Quantum ESPRESSO 7.5 was used to calculate minimum direct gap, surface energy and ionisation energy at the PBE level for 11 films that contain phosphorus, and the table reports the values obtained.

| crystal | crystal structure | film | minimum direct gap (eV) | surface energy (J/m²) | ionisation energy (eV) |
|---|---|---|---|---|---|
| Al2AsP(11-20) | R3m | 4.0 Å | 2.21 | 0.619 | 5.8 |
| AlB2P3(11-20) | P3m1 | 6.8 Å | 0.81 | 0.864 | 5.4 |
| K3GaP2(110) | C2/c | 14.6 Å | 1.21 | 0.200 | 3.5 |
| In5AsP4(100) | I-4m2 | 6.4 Å | 1.04 | 0.594 | 5.1 |
| Al2PN(100) | P-4m2 | 8.9 Å | 1.32 | 0.901 | 4.8 |
| BaMg2P2(11-20) | P-3m1 | 13.2 Å | 1.58 | 0.722 | 4.1 |
| Ga3AsP2(010) | Imm2 | 5.9 Å | 0.98 | 0.775 | 5.1 |
| Al2Ga3AsP4(11-20) | R3m | 5.9 Å | 0.54 | 0.807 | 5.5 |
| Ga4SbAs2P(010) | Cm | 6.2 Å | 0.58 | 0.559 | 5.0 |
| Ga2AsP(100) | Pmn2_1 | 4.0 Å | 1.92 | 0.453 | 5.6 |
| Ga5SbP4(100) | Imm2 | 6.0 Å | 0.64 | 0.671 | 5.2 |

- The largest value of ionisation energy is found for Al2AsP(11-20), the smallest for K3GaP2(110). The two values are 5.8 eV and 3.5 eV.
- In this set of crystals, ionisation energy shows no clear dependence on surface energy.
- Mean ionisation energy: 5.3 eV for the 6 crystals that contain arsenic, 4.6 eV for the remaining crystals.